# A comparison of ionisation energy, mean nearest-neighbour distance, band gap and surface energy across films that contain calcium

The table below lists the ionisation energy, mean nearest-neighbour distance, band gap and surface energy of 11 films that contain calcium, all calculated with PBEsol in Quantum ESPRESSO.

```json
[
  {"crystal": "CaSO4(100)", "crystal structure": "Cmcm", "film": "3.5 Å", "ionisation energy (eV)": 7.2, "mean nearest-neighbour distance (Å)": 1.6325, "band gap (eV)": 5.2, "surface energy (J/m²)": 0.36},
  {"crystal": "CaTiO3(001)", "crystal structure": "Pnma", "film": "5.3 Å", "ionisation energy (eV)": 6.1, "mean nearest-neighbour distance (Å)": 1.9311, "band gap (eV)": 3.1, "surface energy (J/m²)": 0.99},
  {"crystal": "CaLaAlO4(100)", "crystal structure": "I4mm", "film": "5.6 Å", "ionisation energy (eV)": 4.0, "mean nearest-neighbour distance (Å)": 2.0123, "band gap (eV)": 2.2, "surface energy (J/m²)": 1.46},
  {"crystal": "CaLiN(010)", "crystal structure": "Pnma", "film": "5.4 Å", "ionisation energy (eV)": 3.3, "mean nearest-neighbour distance (Å)": 2.0786, "band gap (eV)": 0.6, "surface energy (J/m²)": 1.15},
  {"crystal": "CaPbF4(010)", "crystal structure": "P2_1/m", "film": "5.6 Å", "ionisation energy (eV)": 6.3, "mean nearest-neighbour distance (Å)": 2.2749, "band gap (eV)": 4.6, "surface energy (J/m²)": 0.50},
  {"crystal": "BaCa2F6(10-10)", "crystal structure": "P-3m1", "film": "14.0 Å", "ionisation energy (eV)": 6.8, "mean nearest-neighbour distance (Å)": 2.3075, "band gap (eV)": 5.6, "surface energy (J/m²)": 0.51},
  {"crystal": "SrCaF4(11-20)", "crystal structure": "R-3m", "film": "5.9 Å", "ionisation energy (eV)": 6.4, "mean nearest-neighbour distance (Å)": 2.3220, "band gap (eV)": 5.4, "surface energy (J/m²)": 0.61},
  {"crystal": "CaPbS2(11-20)", "crystal structure": "R-3m", "film": "4.1 Å", "ionisation energy (eV)": 5.0, "mean nearest-neighbour distance (Å)": 2.6550, "band gap (eV)": 2.6, "surface energy (J/m²)": 0.46},
  {"crystal": "Ca3SeS2(11-20)", "crystal structure": "P-6m2", "film": "6.0 Å", "ionisation energy (eV)": 4.4, "mean nearest-neighbour distance (Å)": 2.6919, "band gap (eV)": 1.9, "surface energy (J/m²)": 0.89},
  {"crystal": "CaMgSi(001)", "crystal structure": "Pnma", "film": "4.1 Å", "ionisation energy (eV)": 2.7, "mean nearest-neighbour distance (Å)": 2.7105, "band gap (eV)": 0.5, "surface energy (J/m²)": 0.83},
  {"crystal": "SrCaPCl(110)", "crystal structure": "P4/mmm", "film": "6.1 Å", "ionisation energy (eV)": 3.6, "mean nearest-neighbour distance (Å)": 2.8476, "band gap (eV)": 1.0, "surface energy (J/m²)": 0.34}
]
```

A higher ionisation energy generally goes along with a larger band gap in this set. Among the departures from this tendency is CaSO4(100). Its ionisation energy of 7.2 eV exceeds the 6.8 eV of BaCa2F6(10-10), whereas its band gap (5.2 eV) is smaller than the 5.6 eV found for BaCa2F6(10-10). The 3 crystals that contain fluorine have a mean band gap of 5.2 eV, compared with 2.1 eV for the rest.